# Films with (001) faces, calculated density of states near the Fermi level, mean nearest-neighbour distance and work function

The following values of density of states near the Fermi level, mean nearest-neighbour distance and work function were calculated for 8 films with (001) faces with r2SCAN, using the unnamed plane-wave code.

```
crystal          crystal structure                     film  DOS within 0.2 eV of the Fermi level (states/eV per atom)  mean nearest-neighbour distance (Å)  work function (eV)
AlAu2(001)                  I4/mmm                   17.4 Å                                                        0.3                               2.7267                4.86
AlAs(001)                rock salt                   10.5 Å                                                        0.4                               2.5477                4.96
GaPt(001)                        –   8 Å, Pt at the surface                                                        0.3                               2.5423                4.70
WGe(001)                     P2_13                   12.5 Å                                                        0.5                               2.5116                4.42
Ti3V2Si10(001)                   –   11 Å, V at the surface                                                        0.5                               2.4639                4.06
NiGe(001)                     Pnma                    5.7 Å                                                        0.5                               2.3234                4.50
Cu4BiAs3S4(001)                  –  11 Å, Bi at the surface                                                        0.4                               2.2455                4.33
NbC(001)                 rock salt                    6.7 Å                                                        0.4                               2.1676                3.47
```

At 2.7267 Å, the mean nearest-neighbour distance of AlAu2(001) is the largest in the set. That of NbC(001), 2.1676 Å, is the smallest. Where the work function is larger, the mean nearest-neighbour distance is usually larger as well. The tendency does not hold for AlAs(001) and AlAu2(001). Although AlAs(001) has the larger work function, 4.96 eV compared with 4.86 eV, its mean nearest-neighbour distance of 2.5477 Å is smaller than the 2.7267 Å of AlAu2(001).